Computed degree of spin polarisation near the Fermi level and maximum atomic spin moment for crystals that contain chromium

Calculations with vdW-DF, carried out in SIESTA, provided the degree of spin polarisation near the Fermi level and maximum atomic spin moment of the 7 crystals that contain chromium given in the table. The geometries were not relaxed in these calculations but had been optimized earlier with PBE. Mean atomic masses were obtained from the chemical formulas rather than from the calculations.

```
crystal     structure  mean atomic mass (u)  degree of spin polarisation (%)  max. spin moment of an atom (μB)
TaCrSe4          Cmmm                  91.5                             57.0                              2.92
Zr2CrCN2        P-3m1                  45.7                             29.4                              2.36
CrPd3            R-3m                  92.8                             28.2                              1.68
CrNi3            R-3m                  57.0                             19.2                              0.33
Cr2FeAuO4        C2/m                  52.6                             97.7                              3.05
ZrHf2Cr2N5     I4/mmm                  62.2                             19.3                              2.75
CrCo3            R-3m                  57.2                             26.4                              1.56
```

Of the crystals listed, Cr2FeAuO4 has the largest maximum atomic spin moment (3.05 μB) and CrNi3 the smallest maximum atomic spin moment (0.33 μB). The degrees of spin polarisation near the Fermi level and maximum atomic spin moments in the table are broadly correlated: crystals with a higher degree of spin polarisation near the Fermi level mostly show a larger maximum atomic spin moment. This trend is not followed by CrPd3 and ZrHf2Cr2N5. For CrPd3, the degree of spin polarisation near the Fermi level is 28.2 % and the maximum atomic spin moment is 1.68 μB, while for ZrHf2Cr2N5 they are 19.3 % and 2.75 μB. Thus the degree of spin polarisation near the Fermi level of CrPd3 is higher, but its maximum atomic spin moment is smaller. CrNi3 and ZrHf2Cr2N5 have nearly the same degree of spin polarisation near the Fermi level (19.2 % and 19.3 %), but their maximum atomic spin moments differ clearly (0.33 μB and 2.75 μB).